For this numerical experiment the mean nearest-neighbour distance and density of 16 crystals of four elements were calculated with MACE-MPA-0+D3(BJ), using MACE, and the results are collected in the following table. The mean atomic mass is included for comparison. It follows from the formula and is not an outcome of the calculations.

```
crystal      structure  mean atomic mass (u)  mean nearest-neighbour distance (Å)  density (g/cm³)
Na2Sb2TeSe3         Pm                  81.8                                2.907             5.15
Bi2Sb2Se3S3         Cm                  99.5                                2.818             6.38
Mg3ZnCd4Te8      I-4m2                 100.5                                2.759             4.98
MgZnCdTe3         P3m1                  97.5                                2.731             5.02
In4SbAsP2          R3m                  89.7                                2.598             5.21
NaLiNb2Br12         Pc                  73.4                                2.561             4.17
WMoTe2S2          P3m1                  99.9                                2.526             7.92
BaSrZr2O6       P4/mmm                  50.3                                2.267             5.63
BaCaZr2O6        I-42m                  45.6                                2.217             5.33
ZrTiN2Cl2         Pmm2                  39.7                                2.212             3.59
Sr2NbBiO6         I4/m                  57.3                                2.164             6.32
ZrTiPb2O6         P4mm                  64.9                                2.081             7.81
MgZnCdO3            Cm                  41.7                                2.013             5.19
ZrHfTi2O8         Cmm2                  41.1                                1.983             5.87
Mg2SiSnN4           C2                  31.4                                1.897             4.26
HfTi2SnO8         P3m1                  43.4                                1.836             2.63
```

As a rule, though not without exceptions, the crystals with a higher mean atomic mass are also those with a larger mean nearest-neighbour distance. Not all crystals follow the trend, as WMoTe2S2 and Na2Sb2TeSe3 show. The mean atomic mass is higher for WMoTe2S2 (99.9 u versus 81.8 u), but the mean nearest-neighbour distance of WMoTe2S2, 2.526 Å, is smaller than that of Na2Sb2TeSe3, 2.907 Å. Another exception is found when ZrTiPb2O6 is compared with BaCaZr2O6. With 64.9 u against 45.6 u, ZrTiPb2O6 has the higher mean atomic mass of the two, yet its mean nearest-neighbour distance is smaller, namely 2.081 Å as opposed to 2.217 Å for BaCaZr2O6. Of all the crystals listed, Na2Sb2TeSe3 shows the largest mean nearest-neighbour distance (2.907 Å) and HfTi2SnO8 the smallest (1.836 Å).

It should be kept in mind that such calculations cannot tell whether each of these crystals can be made, and several are known only on paper.